Here you will find 12 point defects in crystals that contain lead with their distance to the site's neighbours, change in volume per atom and substitution energy, each value calculated using PET-OMat-S as implemented in UPET 0.3.1.

```
crystal      crystal structure                      defect  mean distance to neighbours (Å)  change in volume (%)  substitution energy (eV)
BaSn2PbO6                I-42m  Ta-doped, cell of 30 atoms                            2.015                   0.2                    -4.546
MoPb2                   P6_222   P-doped, cell of 27 atoms                            3.273                   0.7                    -1.446
CaNi4Si2Pb               P-6m2  Pt-doped, cell of 32 atoms                            2.592                   1.5                    -0.524
PbTe                 rock salt   S-doped, cell of 32 atoms                            3.188                  -0.6                    -0.127
Pb2TeS                    R-3m  Se-doped, cell of 28 atoms                            3.111                   0.8                    -0.070
Ba2ZrPbO6                Fm-3m  Sr-doped, cell of 40 atoms                            2.995                  -0.6                     0.239
SiGe2Pb                    R3m   P-doped, cell of 28 atoms                            2.552                  -0.3                     0.423
Si5Ge6Pb                  P3m1  Sb-doped, cell of 36 atoms                            2.628                   1.6                     0.690
Zr2AlRh4Pb                R-3m  Ta-doped, cell of 32 atoms                            2.660                  -0.3                     1.009
SnPb3TeSe3                  Cm  Bi-doped, cell of 32 atoms                            3.169                   0.2                     1.234
PbSnS2                    Pmmm  Sb-doped, cell of 24 atoms                            3.057                   2.5                     1.533
Mg2Pb4Se3S3                 Cm  As-doped, cell of 24 atoms                            2.960                   0.4                     1.568
```

The highest substitution energy in the table belongs to As-doped Mg2Pb4Se3S3, at 1.568 eV. At the other end, Ta-doped BaSn2PbO6 has the lowest substitution energy, at -4.546 eV. In this table the substitution energy and the change in volume per atom show no clear relation to each other.